Table of electron affinity and ionisation energy for films that contain phosphorus

Calculations with HSE06@PBE in GPAW 26.7.0 give the electron affinity and ionisation energy of the 9 films that contain phosphorus shown in the table. These calculations start from structures relaxed with PBE.

| crystal | crystal structure | film | electron affinity (eV) | ionisation energy (eV) |
|---|---|---|---|---|
| Ga4InP5(100) | Imm2 | 7.9 Å | 3.81 | 5.78 |
| GaP(10-10) | wurtzite | 10.1 Å | 3.48 | 5.69 |
| B2PN(11-20) | P3m1 | 4.3 Å | 4.87 | 5.91 |
| Al2AsP(11-20) | P3m1 | 9.9 Å | 3.62 | 5.97 |
| AgP2(001) | P2_1/c | 14.5 Å | 4.86 | 5.53 |
| AlBPN(11-20) | P3m1 | 6.3 Å | 3.03 | 5.75 |
| Al6Sb2AsP3(100) | C2 | 12.3 Å | 4.09 | 5.60 |
| Al3AsP2(100) | Pmn2_1 | 9.9 Å | 4.35 | 6.04 |
| AlInAsP(11-20) | P3m1 | 8.2 Å | 3.56 | 5.74 |

No clear trend connects the electron affinity with the ionisation energy for these crystals. The ionisation energy is highest for Al3AsP2(100) and lowest for AgP2(001), at 6.04 eV and 5.53 eV respectively.